**Calculated maximum zone-centre phonon frequency without LO shift and elastic constant C44 of crystals that contain nickel**

We calculated the maximum zone-centre phonon frequency without LO shift and elastic constant C44 of 7 crystals that contain nickel with MACE-MPA-0, using MACE, and the results are given below.

```
crystal	structure	max. phonon at Γ, no LO shift (cm⁻¹)	C44 (GPa)
Ta3Ni3SiGe2	P-6	386	134.71
Hf4Ni7Ge6	Im-3m	249	78.18
SmNiPtSi2	I4mm	321	52.78
Mn5Co3NiPt	P4mm	269	130.26
Al5Ni2	R-3m	304	43.71
Al3NiIrRu	P3m1	323	75.76
Al9NiAgIr	P4mm	338	12.97
```

We saw no clear link between the maximum zone-centre phonon frequency without LO shift and the elastic constant C44 of these crystals. Taken as a group, the 3 crystals that contain aluminium averaged 44.15 GPa in elastic constant C44, the remaining ones 98.98 GPa.